**Results for films with (11-20) faces: mean nearest-neighbour distance, surface energy, band gap and maximum atomic spin moment**

The following table gives calculated values of the mean nearest-neighbour distance, surface energy, band gap and maximum atomic spin moment for 6 films with (11-20) faces. All calculations were carried out with PBE in VASP 6.6.1.

| crystal | crystal structure | film | mean nearest-neighbour distance (Å) | surface energy (J/m²) | band gap (eV) | max. spin moment of an atom (μB) |
|---|---|---|---|---|---|---|
| MgFeB4(11-20) | P6/mmm | 9.0 Å | 1.9143 | 1.764 | 0.0 | 2.03 |
| CoNiPd(11-20) | P3m1 | 3.9 Å | 2.4036 | 1.827 | 0.0 | 2.04 |
| FePd(11-20) | R-3m | 6.8 Å | 2.5725 | 1.663 | 0.0 | 3.09 |
| FeNi(11-20) | WC type | 7.5 Å | 2.4441 | 2.183 | 0.0 | 2.95 |
| MnTe(11-20) | NiAs type | 4.2 Å | 2.7761 | 0.196 | 0.0 | 4.04 |
| NiCu(11-20) | R-3m | 5.0 Å | 2.4295 | 1.976 | 0.0 | 0.49 |

The values of the mean nearest-neighbour distance spanned the range between MgFeB4(11-20), with 1.9143 Å, and MnTe(11-20), with 2.7761 Å. Where the mean nearest-neighbour distance was larger, the maximum atomic spin moment was mostly larger too. An exception was found in NiCu(11-20) and MgFeB4(11-20). Although the mean nearest-neighbour distance was larger for NiCu(11-20) (2.4295 Å) than for MgFeB4(11-20) (1.9143 Å), the maximum atomic spin moment of NiCu(11-20) was smaller: 0.49 μB against 2.03 μB.